# Films that contain platinum and their calculated density of states near the Fermi level, surface energy and mean nearest-neighbour distance

For 17 films that contain platinum, the density of states near the Fermi level, surface energy and mean nearest-neighbour distance were calculated with PBE, using Quantum ESPRESSO 7.5, and are collected in the table that follows.

```
crystal,crystal structure,film,DOS within 0.2 eV of the Fermi level (states/eV per atom),surface energy (J/m²),mean nearest-neighbour distance (Å)
HfPtSi2(100),Pmn2_1,8.2 Å,0.384,1.085,2.55
LaPtGe(110),I4_1md,7.6 Å,0.736,0.973,2.68
PtSb2(001),Pa-3,9.8 Å,0.369,0.698,2.65
NiPtSi2(100),Pmn2_1,7.0 Å,0.434,1.577,2.32
PtPb(10-10),NiAs type,3.8 Å,0.669,0.614,2.81
PtRh(11-20),R-3m,5.5 Å,2.127,2.155,2.63
ZrPtGe2(100),Pmn2_1,8.2 Å,0.530,1.152,2.62
La2AlPtSi2(100),Imm2,4.3 Å,0.885,1.154,2.65
Al3CuPt(11-20),P3m1,6.4 Å,0.344,1.195,2.50
CoNiPt(010),Imm2,7.3 Å,1.397,2.220,2.51
PtRhPb4(110),Cmme,7.6 Å,0.752,0.572,2.84
AlPt(110),CsCl type,10.9 Å,0.405,0.980,2.61
VNiPt(010),Imm2,3.7 Å,2.135,2.688,2.42
PtIrGe2(010),Pmc2_1,6.3 Å,0.416,1.639,2.43
PdPtSi(110),half-Heusler,10.1 Å,0.396,1.232,2.45
LiSc2Pt(110),Heusler,4.7 Å,1.341,1.150,2.70
Pt4Ru(110),I4/mmm,7.8 Å,1.411,2.082,2.66
```

The mean nearest-neighbour distance is largest for PtRhPb4(110), which reaches 2.84 Å, and smallest for NiPtSi2(100), which has 2.32 Å. The surface energy and the mean nearest-neighbour distance tend to move in opposite directions: where the surface energy is higher, the mean nearest-neighbour distance is mostly smaller. Consider, as a counterexample, Pt4Ru(110) and HfPtSi2(100). The surface energy is 2.082 J/m² for Pt4Ru(110) and 1.085 J/m² for HfPtSi2(100), whereas the mean nearest-neighbour distance is 2.66 Å and 2.55 Å, so the mean nearest-neighbour distance of Pt4Ru(110) is larger despite its higher surface energy.